## Band gap and electron affinity of films with (11-20) faces

Listed below are 8 films with (11-20) faces together with their band gap and electron affinity. All values were calculated with HISS using the unnamed plane-wave code. All structures had been relaxed beforehand, with HSE06.

```
crystal            crystal structure    film  band gap (eV)  electron affinity (eV)
CuScO2(11-20)                   R-3m   9.6 Å           4.17                   1.296
MgZn2P2(11-20)                 P-3m1   5.9 Å           1.51                   3.966
ZrZnN2(11-20)                   P3m1   9.8 Å           3.74                   1.424
ZnSe(11-20)                      R3m   6.0 Å           3.51                   3.225
RbGaSbH(11-20)                  P3m1   8.7 Å           2.16                   2.423
Al2Ga3SbP4(11-20)                R3m   5.9 Å           0.92                   4.790
ZnAlPS(11-20)                    R3m  17.2 Å           3.00                   3.632
SrMg2As2(11-20)                P-3m1   8.8 Å           2.15                   2.672
```

When the crystals are compared by electron affinity, those with the larger values are mostly found to have a smaller band gap. ZnSe(11-20) and RbGaSbH(11-20) go against this. Although the electron affinity of ZnSe(11-20) (3.225 eV) is larger than that of RbGaSbH(11-20) (2.423 eV), a larger band gap is obtained for ZnSe(11-20): 3.51 eV against 2.16 eV. Of all crystals in the table, Al2Ga3SbP4(11-20) has the smallest band gap (0.92 eV) and CuScO2(11-20) the largest (4.17 eV).